**Values of defect formation energy and outward shift of the neighbours obtained for point defects in crystals that contain tantalum**

This section records the defect formation energy and outward shift of the neighbours calculated for 13 point defects in crystals that contain tantalum. All values came from PBE calculations carried out in VASP 6.6.1.

```
crystal,crystal structure,defect,defect formation energy (eV),mean outward shift of neighbours (Å)
BaTaAl4Au4,P4mm,"Au vacancy (site 1 of 3), cell of 29 atoms",-0.6,-0.55
Lu2TaNbSi4O16,P-4m2,"Si vacancy (site 1 of 3), cell of 23 atoms",10.4,-0.24
TaSi3C4,P3m1,"C-on-Si antisite (site 1 of 3), cell of 32 atoms",3.9,-0.22
TaWB2,R-3m,"W vacancy, cell of 27 atoms",4.3,-0.05
TiTaSi4,F222,"Si vacancy (next to 9 Si, 2 Ta and 3 Ti), cell of 35 atoms",2.1,-0.04
TaNb2C3,Immm,"Ta-on-Nb antisite, cell of 30 atoms",-0.1,-0.01
TaNbN2,Pmm2,"Ta-on-Nb antisite, cell of 32 atoms",0.1,-0.01
MgTaNbO6,P4_2nm,"Nb-on-Ta antisite, cell of 36 atoms",0.5,0.00
Ti3TaN4,P-3m1,"Ta-on-Ti antisite (site 1 of 2), cell of 32 atoms",0.7,0.00
Ta3Si5Ge,C2,"Si-on-Ta antisite (10-fold site), cell of 27 atoms",4.0,0.01
TaCoSb,half-Heusler,"Sb vacancy, cell of 23 atoms",0.8,0.05
Sr2TiTaO6,P4/mmm,"Sr vacancy, cell of 29 atoms",2.6,0.06
TaCu3S4,P-43m,"S-on-Cu antisite, cell of 32 atoms",1.6,0.32
```

Of the crystals in the table, the Si vacancy in Lu2TaNbSi4O16 had the highest defect formation energy, at 10.4 eV, and the Au vacancy in BaTaAl4Au4 the lowest, at −0.6 eV. Within this table, the outward shift of the neighbours showed no consistent dependence on the defect formation energy. Splitting the table gave a mean defect formation energy of 5.1 eV for the 4 crystals that contain silicon and of 1.1 eV for the others.